Below are 11 crystals that contain lithium with their formation energy, minimum direct gap, minimum optical phonon frequency and mean nearest-neighbour distance. All values come from PBEsol calculations run in VASP.

| crystal | formation energy (eV/atom) | minimum direct gap (eV) | min. optical phonon at Γ (cm⁻¹) | mean nearest-neighbour distance (Å) |
|---|---|---|---|---|
| KLiS2 (P6_3/mmc) | −0.792 | 1.81 | −78 | 2.569 |
| LiCuS (half-Heusler) | −0.757 | 0.97 | 168 | 2.374 |
| LiGa2AgS4 (I-42m) | −0.766 | 1.47 | 60 | 2.329 |
| BaLiF3 (cubic perovskite) | −3.548 | 6.61 | 129 | 2.141 |
| Li2NbSbO6 (P4/mmm) | −2.030 | 2.01 | −224 | 2.113 |
| Li3ClO (Pm-3m) | −1.874 | 4.75 | 152 | 2.080 |
| Li2ZrO3 (C2/c) | −2.834 | 3.88 | 106 | 2.077 |
| Li4NF (R-3m) | −1.184 | 0.73 | −66 | 1.993 |
| LiAlSn2O6 (R3) | −2.115 | 2.66 | 151 | 1.967 |
| Li3GaN2 (I4_1/amd) | −0.400 | 1.73 | −122 | 1.905 |
| NaLiB2F8 (Amm2) | −2.951 | 8.36 | −92 | 1.533 |

Crystals with a larger minimum direct gap mostly have a lower formation energy. Li3GaN2 and Li4NF break the pattern. Li3GaN2 has the larger minimum direct gap, 1.73 eV to 0.73 eV, but its formation energy is higher, −0.400 eV/atom to −1.184 eV/atom. The table lists imaginary phonon frequencies as negative numbers. Where one appears, the structure is not stable in this form.